**Films with (001) faces: calculated mean nearest-neighbour distance, minimum direct gap and surface energy**

In this example we computed the mean nearest-neighbour distance, minimum direct gap and surface energy of 6 films with (001) faces. Every calculation used PBEsol and was run in GPAW.

| crystal | crystal structure | film | mean nearest-neighbour distance (Å) | minimum direct gap (eV) | surface energy (J/m²) |
|---|---|---|---|---|---|
| CsBSe3(001) | P2_1/c | 5.9 Å | 2.2967 | 1.63 | 0.239 |
| MgSe(001) | rock salt | 13.6 Å | 2.6787 | 2.14 | 0.410 |
| ZrHfO4(001) | P2_1 | 10.5 Å | 2.0202 | 2.34 | 2.606 |
| NbInO4(001) | P2/c | 5.1 Å | 1.8963 | 2.87 | 1.146 |
| MgO(001) | rock salt | 6.3 Å | 2.0991 | 3.54 | 1.020 |
| NaCl(001) | rock salt | 5.6 Å | 2.7658 | 5.10 | 0.162 |

Of all the crystals, NaCl(001) had the largest minimum direct gap (5.10 eV), while CsBSe3(001) had the smallest (1.63 eV). We also compared the mean nearest-neighbour distance with the minimum direct gap, but in this table the two showed no clear relation.